Below are the densities for 12 crystals of space group P6/mmm, calculated with r2SCAN as implemented in VASP 6.6.1. The mean atomic mass is included for reference and follows from the formula, not from any calculation.

| crystal | density (g/cm³) | mean atomic mass (u) |
|---|---|---|
| PbO2 | 9.7 | 79.73 |
| Rb | 1.6 | 85.47 |
| TlGe2 | 7.3 | 116.55 |
| Li | 0.6 | 6.94 |
| Si2F | 3.0 | 25.06 |
| Cr | 7.1 | 52.00 |
| Ta2W | 17.2 | 181.91 |
| Bi | 11.0 | 208.98 |
| TaAs | 10.6 | 127.94 |
| W | 18.7 | 183.84 |
| InP | 5.1 | 72.90 |
| Ge | 6.5 | 72.63 |

On the whole, a higher mean atomic mass goes along with a higher density in this set. One pair that goes against the trend is Rb and Cr. The mean atomic mass is 85.47 u for Rb and 52.00 u for Cr, while the density is 1.6 g/cm³ and 7.1 g/cm³, so the density of Rb is lower despite its higher mean atomic mass. Even with heavier atoms, Rb is less dense than Cr, because the atoms in Rb take up more room (91.44 Å³ per atom against 12.19 Å³). Density is mean atomic mass divided by volume per atom, so the volume difference is what decides it. The density is highest for W, at 18.7 g/cm³, and lowest for Li, at 0.6 g/cm³.